### Crystals that contain barium: effective electron mass, density and mean nearest-neighbour distance

For 14 crystals that contain barium, effective electron mass, density and mean nearest-neighbour distance were computed at the WC level using SIESTA 5.4.2 and are summarized in the table.

<table>
<tr><th>crystal</th><th>electron mass (mₑ)</th><th>density (g/cm³)</th><th>mean nearest-neighbour distance (Å)</th></tr>
<tr><td>BaTi2SnO6 (Amm2)</td><td>0.90</td><td>5.792</td><td>2.015</td></tr>
<tr><td>BaZr2SnO6 (Pmm2)</td><td>0.73</td><td>6.099</td><td>2.165</td></tr>
<tr><td>BaCa3Cl4F4 (I4mm)</td><td>0.68</td><td>3.548</td><td>2.577</td></tr>
<tr><td>Ba3ZrTi2O9 (Cmmm)</td><td>0.58</td><td>6.198</td><td>2.149</td></tr>
<tr><td>Ba2LaPO6 (Fm-3m)</td><td>0.54</td><td>6.527</td><td>2.046</td></tr>
<tr><td>BaSr2Ti3O9 (Cmmm)</td><td>0.54</td><td>5.508</td><td>2.113</td></tr>
<tr><td>BaSrF4 (P4/mmm)</td><td>0.52</td><td>4.685</td><td>2.556</td></tr>
<tr><td>BaSr2Zr3O9 (Cmmm)</td><td>0.48</td><td>5.660</td><td>2.231</td></tr>
<tr><td>BaSrTiSnO6 (F-43m)</td><td>0.45</td><td>6.177</td><td>2.147</td></tr>
<tr><td>Ba2TiSnO6 (Fm-3m)</td><td>0.45</td><td>6.628</td><td>2.166</td></tr>
<tr><td>K2BaGeO4 (I-4)</td><td>0.44</td><td>3.702</td><td>2.116</td></tr>
<tr><td>BaSrTiSnO6 (Pmmm)</td><td>0.39</td><td>6.175</td><td>2.150</td></tr>
<tr><td>BaSrZn2O4 (Amm2)</td><td>0.31</td><td>6.011</td><td>2.144</td></tr>
<tr><td>Ba2Se3S (Pc)</td><td>0.18</td><td>4.806</td><td>2.685</td></tr>
</table>

The effective electron mass of BaTi2SnO6, 0.90 mₑ, is the maximum of the set. The minimum, 0.18 mₑ, belongs to Ba2Se3S. Effective electron mass varies independently of mean nearest-neighbour distance across the listed crystals, as far as the table shows.